## Computed transverse speed of sound, longitudinal speed of sound, bulk modulus and elastic constant C44 of selected crystals that contain scandium

For 11 crystals that contain scandium, the transverse speed of sound, longitudinal speed of sound, bulk modulus and elastic constant C44 given here were calculated with SevenNet-0, using SevenNet.

| crystal | transverse speed of sound (km/s) | longitudinal speed of sound (km/s) | bulk modulus (GPa) | C44 (GPa) |
|---|---|---|---|---|
| Sc3InN4 (R-3m) | 4.05 | 7.39 | 177 | 78.4 |
| ScInN2 (P4/mmm) | 3.80 | 6.96 | 185 | 91.8 |
| MgSc2N2F2 (F-43m) | 3.10 | 6.61 | 96 | 36.6 |
| ScCu (CsCl type) | 1.99 | 4.87 | 96 | 23.1 |
| ScTi6Sn6 (P6/mmm) | 1.95 | 4.29 | 85 | 35.7 |
| ScNi2Ge2 (I4/mmm) | 1.80 | 4.83 | 128 | 24.1 |
| ScTlS2 (P6_3/mmc) | 1.76 | 3.42 | 42 | 11.6 |
| Cs2Sc2SO3 (R-3m) | 1.70 | 4.26 | 47 | 8.3 |
| ScPt3 (Cu3Au type) | 1.61 | 3.77 | 175 | 41.5 |
| ScCd (CsCl type) | 1.48 | 3.71 | 64 | 22.4 |
| Lu3Sc5Te (P-62m) | 1.45 | 3.51 | 59 | 10.9 |

For most pairs of crystals in the table, the one with the higher elastic constant C44 also has the higher bulk modulus. An exception is MgSc2N2F2 compared with ScNi2Ge2: its elastic constant C44 is higher, 36.6 GPa against 24.1 GPa, yet its bulk modulus, 96 GPa, is lower than the 128 GPa of ScNi2Ge2. Separating the 3 crystals that contain nitrogen from the others gives mean bulk modulus values of 153 GPa and 87 GPa respectively.